## Computed maximum atomic spin moment, volume per atom and formation energy of selected crystals that contain tantalum

This table reports calculated maximum atomic spin moment, volume per atom and formation energy for 16 crystals that contain tantalum. The calculations used PBE+U in VASP 6.6.1. Mean atomic masses were determined from the formulas and are not computed results.

| crystal | max. spin moment of an atom (μB) | volume per atom (Å³) | mean atomic mass (u) | formation energy (eV/atom) |
|---|---|---|---|---|
| Rb3Ta3Co2O12 (P-62m) | 2.86 | 15.74 | 55.46 | −2.565 |
| Ta2VZn2O8 (C2/c) | 2.66 | 11.89 | 51.66 | −2.696 |
| Mg2Ta2Ni2O9 (P-3c1) | 1.79 | 10.96 | 44.79 | −2.747 |
| Ta2Mn3O8 (C2/c) | 4.58 | 13.55 | 50.36 | −2.765 |
| EuTa2Bi2O9 (Aea2) | 6.71 | 14.37 | 76.84 | −2.834 |
| CsTa2CrO7 (Pmc2_1) | 3.02 | 14.63 | 59.89 | −2.861 |
| Cs2Ta4Fe2O13 (C2/m) | 3.75 | 15.35 | 62.35 | −2.864 |
| Ta2NiO6 (P4_2/mnm) | 1.80 | 11.65 | 57.40 | −2.908 |
| CaTaFeO5 (C2/c) | 4.21 | 13.77 | 44.61 | −2.913 |
| SrTaFeO5 (C2/c) | 4.22 | 14.41 | 50.55 | −2.932 |
| SrTa2V2O9 (Cmc2_1) | 1.93 | 13.70 | 49.67 | −3.044 |
| Ca2TaFeO6 (P2_1/m) | 4.28 | 12.04 | 41.29 | −3.061 |
| Mg2Ta2VO8 (C2/c) | 2.67 | 11.66 | 45.34 | −3.126 |
| Sr2TaVO7 (Cmcm) | 0.00 | 13.38 | 47.19 | −3.151 |
| Sr3EuTa2O9 (P-3m1) | 6.69 | 15.66 | 61.38 | −3.361 |
| Gd2Ta2Cl2O7 (C2/m) | 6.84 | 14.72 | 66.10 | −3.439 |

The formation energy ranges from −3.439 eV/atom for Gd2Ta2Cl2O7 to −2.565 eV/atom for Rb3Ta3Co2O12. No clear relation between formation energy and maximum atomic spin moment is apparent in this table.

Separating the 4 crystals that contain strontium from the others gives mean formation energy values of −3.122 eV/atom and −2.898 eV/atom, respectively. Although the formation energy of Mg2Ta2Ni2O9 (−2.747 eV/atom) is close to that of Ta2Mn3O8 (−2.765 eV/atom), the maximum atomic spin moment is 1.79 μB for Mg2Ta2Ni2O9 and 4.58 μB for Ta2Mn3O8.